# Sodium-doped crystals with their calculated gap between filled and empty levels and change in volume per atom

For each of 16 sodium-doped crystals, the table shows the gap between filled and empty levels and change in volume per atom. These figures were computed with PBEsol, using GPAW.

```
crystal  crystal structure                      defect  gap between filled and empty levels (eV)  change in volume (%)
RbKH2               P4/mmm  Na-doped, cell of 32 atoms                                      2.37                -1.867
KLiTe               P4/nmm  Na-doped, cell of 24 atoms                                      2.33                -1.628
K4HgP2                R-3m  Na-doped, cell of 28 atoms                                      0.96                -1.513
KCrS2                 R-3m  Na-doped, cell of 28 atoms                                      0.93                -1.376
K3LiGe4               Pnma  Na-doped, cell of 32 atoms                                      0.97                -1.067
SrB6                 Pm-3m  Na-doped, cell of 56 atoms                                      0.00                -0.198
CaB2S4                Cccm  Na-doped, cell of 42 atoms                                      0.00                 0.016
SrGaGeH               P3m1  Na-doped, cell of 36 atoms                                      0.00                 0.053
CaB6                 Pm-3m  Na-doped, cell of 28 atoms                                      0.00                 0.286
CaCl2                 Pnnm  Na-doped, cell of 24 atoms                                      0.00                 0.302
CdAs2               I4_122  Na-doped, cell of 24 atoms                                      0.00                 1.650
Li2S          antifluorite  Na-doped, cell of 48 atoms                                      3.23                 1.667
LiBr              wurtzite  Na-doped, cell of 36 atoms                                      4.71                 1.905
LiTaS2            P6_3/mmc  Na-doped, cell of 32 atoms                                      0.67                 1.938
LiGaSe2              P-4m2  Na-doped, cell of 32 atoms                                      1.15                 2.175
LiC                   Immm  Na-doped, cell of 32 atoms                                      3.32                 3.383
```

The change in volume per atom alone does not settle the gap between filled and empty levels. Na-doped CdAs2 and Na-doped Li2S are close in change in volume per atom (1.650 %, 1.667 %) yet differ clearly in gap between filled and empty levels (0.00 eV, 3.23 eV). The change in volume per atom and the gap between filled and empty levels show no clear relation in this table. Of the crystals listed, 7 contain lithium. Their mean gap between filled and empty levels is 2.34 eV, while the remaining crystals average 0.47 eV.